Work function and density of states near the Fermi level of films with (110) faces that contain ruthenium

This table lists work function and density of states near the Fermi level for 10 films with (110) faces that contain ruthenium, all calculated with WC in GPAW. For the structures, we started from ones relaxed with PBEsol.

| crystal | crystal structure | film | work function (eV) | DOS within 0.2 eV of the Fermi level (states/eV per atom) |
|---|---|---|---|---|
| Ga2RhRu(110) | Heusler | 10.6 Å | 4.812 | 0.482 |
| Al2NiRu(110) | P4/mmm | 10.5 Å | 4.869 | 0.556 |
| TiTaRu2(110) | – | 9 Å, Ta at the surface | 4.764 | 0.576 |
| TiAlRu2(110) | – | 9 Å, Al at the surface | 4.686 | 0.617 |
| TiRu(110) | – | 9 Å, Ti at the surface | 4.615 | 0.702 |
| TiFeRu2(110) | – | 9 Å, Fe at the surface | 4.727 | 0.804 |
| AlGaRu2(110) | P4/mmm | 6.3 Å | 4.761 | 0.997 |
| FeRu2Sn(110) | Heusler | 8.7 Å | 4.665 | 1.038 |
| Fe5Co3Ru2(110) | – | 10 Å, Ru at the surface | 5.111 | 1.056 |
| Fe3Ni5Ru2(110) | – | 9 Å, Ru at the surface | 4.968 | 1.353 |

If you try to line up density of states near the Fermi level against work function here, no pattern really shows up. Fe3Ni5Ru2(110) has the highest density of states near the Fermi level here, 1.353 states/eV per atom. At the other end is Ga2RhRu(110), with 0.482 states/eV per atom. Of the crystals listed, 4 contain iron. Their density of states near the Fermi level averages 1.063 states/eV per atom, against 0.655 states/eV per atom for the remaining ones.